## Band gaps of crystals that contain calcium

Below are band gaps of 10 crystals that contain calcium. We calculated them with SIESTA at the BLYP level. The crystal structures were relaxed beforehand with PBE. The mean atomic mass is not a calculated result. It follows from the formula.

```
crystal               mean atomic mass (u)  band gap (eV)
Cs2Ca2Br3Cl3 (P-6m2)                  69.2            4.4
CsCaBr3 (P6_3/mmc)                    82.5            4.2
CaFe2As2 (I4/mmm)                     60.3            0.0
CaMnO2 (C2/m)                         31.8            1.3
CaLaTi2O6 (Fm-3m)                     37.1            0.0
CaLaRu2O6 (Fm-3m)                     47.7            0.0
Cs2Ca2Br3Cl3 (P-3m1)                  69.2            4.3
CaAu2Si2 (I4/mmm)                     98.0            0.0
SrCaVO4 (I4mm)                        34.7            0.0
CsCaCl3 (P6_3/mmc)                    55.9            4.9
```

Knowing the band gap tells little about the mean atomic mass here. 4 crystals in the table contain caesium. Their mean band gap is 4.5 eV, compared with 0.2 eV for the remaining ones.